### Films with (100) faces, mean nearest-neighbour distance and surface energy

Computed with PET-OMAD-S (UPET): mean nearest-neighbour distance and surface energy for 15 films with (100) faces.

| crystal | crystal structure | film | mean nearest-neighbour distance (Å) | surface energy (J/m²) |
|---|---|---|---|---|
| Zn5TeSe2S2(100) | Imm2 | 6.0 Å | 2.3592 | 0.4 |
| LiC(100) | Immm | 7.3 Å | 1.7038 | 0.5 |
| Al2GaSb3(100) | Imm2 | 6.5 Å | 2.6490 | 0.6 |
| La2Bi(100) | I4/mmm | 9.3 Å | 3.3137 | 0.6 |
| NaAlSi(100) | P4/nmm | 12.3 Å | 2.7064 | 0.7 |
| LaCuSb2(100) | P4/nmm | 4.4 Å | 2.7678 | 0.7 |
| ZrTiO4(100) | Pmma | 7.8 Å | 1.9187 | 0.8 |
| LiAg3(100) | I4/mmm | 8.0 Å | 2.7610 | 1.0 |
| SrHfO3(100) | I4/mcm | 8.7 Å | 2.1014 | 1.3 |
| Hf2TiN3(100) | C2/m | 13.2 Å | 2.1530 | 1.6 |
| Nb4CN2(100) | I4/mmm | 11.1 Å | 2.1231 | 1.6 |
| ScAg2(100) | I4/mmm | 7.1 Å | 2.8261 | 1.6 |
| NiPdGe(100) | P4/nmm | 9.1 Å | 2.3836 | 1.7 |
| ZrCuSiAs(100) | P4/nmm | 5.5 Å | 2.4996 | 1.8 |
| Nb8In(100) | I4/mmm | 9.8 Å | 2.7187 | 2.5 |

Here the mean nearest-neighbour distance and the surface energy look unrelated. The mean nearest-neighbour distance ranges from 1.7038 Å for LiC(100) to 3.3137 Å for La2Bi(100). Similar mean nearest-neighbour distance does not mean similar surface energy: Zn5TeSe2S2(100) and NiPdGe(100) have 2.3592 Å and 2.3836 Å, but 0.4 J/m² and 1.7 J/m².